We calculated the volume per atom, formation energy, band gap and density of 8 crystals of space group P-3m1 with r2SCAN+D3(BJ) in GPAW. The table gives the values.

```
crystal     volume per atom (Å³)  formation energy (eV/atom)  band gap (eV)  density (g/cm³)
TiAs2O6F2                 13.556                     -1.9857            2.9            3.694
TiP2O6F2                  12.410                     -2.7294            2.8            2.966
TiN2O6F2                  10.645                     -0.8273            1.7            2.976
Zr2TiVS8                  20.408                     -1.5652            0.0            3.646
NbMoSe4                   21.209                     -0.8611            0.0            6.586
Zr3SnS8                   22.797                     -1.5219            0.0            3.939
ZrHfTe2Se2                27.823                     -1.2802            0.0            6.793
SbS                       25.418                     -0.2464            0.0            5.024
```

Of the crystals in the table, ZrHfTe2Se2 had the largest volume per atom, at 27.823 Å³, and TiN2O6F2 the smallest volume per atom, at 10.645 Å³. The volume per atom and the density mostly rose together: crystals with a larger volume per atom generally showed a higher density. Against this tendency, TiP2O6F2 had a larger volume per atom than TiN2O6F2 (12.410 Å³ against 10.645 Å³) but a density that was lower (2.966 g/cm³ against 2.976 g/cm³). To convert the calculated structures into densities, we divided the mean atomic mass (in u) by the volume per atom (in Å³) and multiplied by 1.6605, which gave values in g/cm³. Along the series TiN2O6F2 10.645 Å³, TiP2O6F2 12.410 Å³, TiAs2O6F2 13.556 Å³, in which one element moved down its group while the rest stayed the same, every step raised the volume per atom.